Bulk modulus, Poisson's ratio and minimum optical phonon frequency of crystals that contain tin

The table lists bulk modulus, Poisson's ratio and minimum optical phonon frequency for 13 crystals that contain tin. All values were calculated with SevenNet-l3i5 in SevenNet 0.13.0.

| crystal | structure | bulk modulus (GPa) | Poisson's ratio | min. optical phonon at Γ (cm⁻¹) |
|---|---|---|---|---|
| SiGeSn2O8 | Pm | 202.6 | 0.27 | 120.6 |
| BaSnO3 | cubic perovskite | 139.3 | 0.23 | 118.6 |
| Ni2WSn | Heusler | 205.1 | 0.41 | 105.0 |
| In2GeSnO6 | R3 | 124.6 | 0.34 | 91.8 |
| Mg2GeSnS6 | R3 | 67.0 | 0.34 | 79.2 |
| ZnSnO3 | C2/m | 72.3 | 0.31 | 78.0 |
| Ni3CuAg2Sn2 | Pmm2 | 122.0 | 0.39 | 71.7 |
| Zn2CdSnO4 | P1 | 89.5 | 0.38 | 62.0 |
| CdSi2SnO6 | C2/c | 87.0 | 0.31 | 58.3 |
| MgSnAs2 | R3m | 42.7 | 0.36 | 50.6 |
| HfSnS4 | Pc | 57.0 | 0.31 | 46.5 |
| NiPdSn8 | C222 | 53.1 | 0.42 | 35.0 |
| NiCuSn8 | C222 | 49.6 | 0.42 | 31.4 |

At the top of the bulk modulus range is Ni2WSn, with 205.1 GPa. At the bottom is MgSnAs2, with 42.7 GPa. Sorting by minimum optical phonon frequency roughly sorts by bulk modulus too. The crystals with a higher minimum optical phonon frequency mostly show a higher bulk modulus. Mg2GeSnS6 and Zn2CdSnO4 form an exception. Mg2GeSnS6 has a higher minimum optical phonon frequency (79.2 cm⁻¹ against 62.0 cm⁻¹). Its bulk modulus is lower all the same (67.0 GPa against 89.5 GPa). One more case is MgSnAs2 against NiPdSn8. For minimum optical phonon frequency, MgSnAs2 has 50.6 cm⁻¹ and NiPdSn8 has 35.0 cm⁻¹. For bulk modulus, MgSnAs2 has 42.7 GPa and NiPdSn8 has 53.1 GPa. MgSnAs2 thus combines the higher minimum optical phonon frequency with the lower bulk modulus.